What follows are calculated elastic constant C11, elastic constant C13, elastic constant C12 and shear modulus for 12 crystals that contain sulfur. I did the calculations in the unnamed plane-wave code at the rVV10 level.

| crystal | C11 (GPa) | C13 (GPa) | C12 (GPa) | shear modulus (GPa) |
|---|---|---|---|---|
| W4TeS7 (P3m1) | 212 | 13.40 | 47.0 | 38 |
| Mo4TeS7 (P3m1) | 192 | 13.76 | 48.8 | 34 |
| NbMoS4 (P-6m2) | 183 | 11.67 | 59.6 | 28 |
| WMoTe2S2 (P-6m2) | 152 | 13.45 | 54.3 | 29 |
| NbFeS4 (P-6m2) | 147 | 17.71 | 47.5 | 20 |
| MoSnSeS3 (P3m1) | 126 | 15.79 | 32.7 | 24 |
| GeSnSeS3 (P3m1) | 111 | 16.68 | 38.4 | 20 |
| NbSn3S8 (P-3m1) | 110 | 16.29 | 39.4 | 18 |
| Sc2Ge2S5 (P-3m1) | 110 | 21.95 | 32.6 | 24 |
| GeSnSe2S2 (P3m1) | 98 | 21.55 | 37.8 | 16 |
| In2Ge2S5 (P-3m1) | 95 | 23.35 | 40.0 | 19 |
| ZrWTe2S2 (P-6m2) | 80 | 16.47 | 70.5 | 11 |

I see a general trend: a higher shear modulus usually comes with a higher elastic constant C11. One case that goes against this is Sc2Ge2S5 and NbFeS4: Sc2Ge2S5 has the higher shear modulus of the two (24 GPa against 20 GPa), yet its elastic constant C11 of 110 GPa is lower than the 147 GPa of NbFeS4. The spread in shear modulus is set by W4TeS7, at 38 GPa, and ZrWTe2S2, at 11 GPa. For the 4 crystals that contain molybdenum I get a mean shear modulus of 29 GPa, against 21 GPa for all the others. Keep in mind that a calculation like this does not show whether each crystal can be made, and a few exist only on paper.